**Change in volume per atom and distance to the site's neighbours across manganese-doped crystals**

Let me start with what is in the table: 16 manganese-doped crystals and their change in volume per atom and distance to the site's neighbours, each value from a UPET 0.3.1 calculation with PET-OMat-S.

| crystal | crystal structure | defect | change in volume (%) | mean distance to neighbours (Å) |
|---|---|---|---|---|
| ThNi | Pnma | Mn-doped, cell of 32 atoms | 0.0 | 2.895 |
| Ti | fcc | Mn-doped, cell of 27 atoms | −1.3 | 2.877 |
| Ti3TaSi8 | C222 | Mn-doped, cell of 24 atoms | −2.2 | 2.620 |
| V3Co | Pm-3n | Mn-doped, cell of 32 atoms | 0.1 | 2.591 |
| CdSe | zinc blende | Mn-doped, cell of 32 atoms | −1.0 | 2.558 |
| FeNi3 | Cu3Au type | Mn-doped, cell of 32 atoms | 0.4 | 2.518 |
| Ni | fcc | Mn-doped, cell of 27 atoms | 0.6 | 2.486 |
| KNi2Se2 | I4/mmm | Mn-doped, cell of 25 atoms | 1.5 | 2.450 |
| ZnCo2S4 | spinel | Mn-doped, cell of 28 atoms | 1.0 | 2.324 |
| NaLiNb2O6 | R3 | Mn-doped, cell of 40 atoms | 0.7 | 2.245 |
| Sc5InN6 | P-3m1 | Mn-doped, cell of 36 atoms | −1.6 | 2.176 |
| NbW2Mo2C5 | P3m1 | Mn-doped, cell of 40 atoms | −1.1 | 2.159 |
| V2AlO4 | Imma | Mn-doped, cell of 28 atoms | 0.5 | 2.151 |
| MoN | P6_3mc | Mn-doped, cell of 32 atoms | −0.9 | 2.143 |
| CoB | Pnma | Mn-doped, cell of 32 atoms | 0.4 | 2.123 |
| TiNbH4 | R-3m | Mn-doped, cell of 24 atoms | −1.3 | 1.886 |

If we look down the change in volume per atom column, Mn-doped KNi2Se2 has the largest change in volume per atom, 1.5 %, while Mn-doped Ti3TaSi8 has the smallest change in volume per atom, −2.2 %. Sorting these crystals by change in volume per atom tells us nothing clear about their distance to the site's neighbours. The 3 crystals that contain titanium have a mean change in volume per atom of −1.6 %, and the rest a mean of 0.0 %.